# Calculated mean nearest-neighbour distance and density of crystals of space group R3m that contain selenium

This table gives the mean nearest-neighbour distance and density of 6 crystals of space group R3m that contain selenium. The values come from PBE+rVV10L calculations run in VASP. The mean atomic mass is not a result of the calculations. It follows from the formula.

```
crystal,mean nearest-neighbour distance (Å),density (g/cm³),mean atomic mass (u)
Ge4SnSeS4,2.655,4.748,62
MoSeS,2.456,5.912,69
MoSe2,2.540,6.742,85
GeSb2Te2Se2,2.901,6.067,104
SnPb4SeS4,2.966,7.216,115
GeBi2Te2Se2,2.950,7.172,129
```

The mean nearest-neighbour distance and the mean atomic mass tend to rise together. Where the mean nearest-neighbour distance is larger, the mean atomic mass is mostly higher too. Against the trend, the mean atomic mass of Ge4SnSeS4 is lower than that of MoSeS, at 62 u against 69 u. This holds although the mean nearest-neighbour distance of Ge4SnSeS4 is larger, at 2.655 Å against 2.456 Å. The largest value of the mean nearest-neighbour distance is 2.966 Å, for SnPb4SeS4. The smallest is 2.456 Å, for MoSeS.